**Results for films with (001) faces: density of states near the Fermi level and work function**

The following table holds results for 8 films with (001) faces, namely their density of states near the Fermi level and work function. These were computed with MS2 in GPAW 26.7.0. The calculations start from structures that were relaxed earlier with PBE.

| crystal | crystal structure | film | DOS within 0.2 eV of the Fermi level (states/eV per atom) | work function (eV) |
|---|---|---|---|---|
| RhSi(001) | P2_1/c | 5.1 Å | 0.404 | 4.6 |
| HfVPb(001) | – | 7 Å, Pb at the surface | 1.199 | 3.7 |
| MnP(001) | Pnma | 5.8 Å | 0.603 | 5.1 |
| TiTaSi4(001) | – | 9 Å, Ta at the surface | 0.637 | 4.2 |
| InAs(001) | – | 14 Å, As at the surface | 0.614 | 4.7 |
| ZrNbC2(001) | – | 9 Å, Nb at the surface | 0.196 | 3.9 |
| HfVAs(001) | – | 7 Å, As at the surface | 0.587 | 2.9 |
| TiSi2(001) | – | 9 Å, Ti at the surface | 0.772 | 3.6 |

Knowing the work function of a crystal in this set says little about its density of states near the Fermi level.